# Volume per atom and maximum atomic spin moment across crystals of space group Cmcm

Below are volume per atom and maximum atomic spin moment of 13 crystals of space group Cmcm. None of the values is measured. They were computed in VASP with PBE. The mean atomic mass column needs no calculation. The formula alone fixes it.

| crystal | volume per atom (Å³) | mean atomic mass (u) | max. spin moment of an atom (μB) |
|---|---|---|---|
| RbKNiSb2 | 33.20 | 85.36 | 0.0 |
| LaIn4Co | 23.39 | 109.52 | 0.0 |
| Ca4Co5AsP4 | 16.59 | 46.70 | 0.0 |
| Y3VB7 | 11.72 | 35.76 | 0.0 |
| CaCo3Si6 | 14.60 | 38.54 | 0.0 |
| La2Ga9Ni3 | 17.30 | 77.24 | 0.0 |
| Ni2CuIr | 12.14 | 93.29 | 0.2 |
| V2AgPd2 | 15.23 | 84.52 | 1.3 |
| Y2MnAl9Ir2 | 16.84 | 61.43 | 2.3 |
| Mn4As2P | 13.56 | 57.22 | 2.4 |
| Mn2B2C | 8.01 | 28.70 | 2.9 |
| Cs2MnAs2 | 35.24 | 94.12 | 3.2 |
| Mn2RhC2 | 9.89 | 47.36 | 3.3 |

No crystal here exceeds Cs2MnAs2 in volume per atom, at 35.24 Å³. None falls below Mn2B2C, at 8.01 Å³. Sorting by volume per atom roughly sorts by mean atomic mass too. The crystals with a larger volume per atom mostly show a higher mean atomic mass. Compare Ca4Co5AsP4 with Ni2CuIr. The volume per atom of Ca4Co5AsP4 is larger, at 16.59 Å³ against 12.14 Å³. The mean atomic mass of Ca4Co5AsP4 is lower, at 46.70 u against 93.29 u. This breaks the trend.

Whether each crystal can be made is not shown here. Some are purely hypothetical.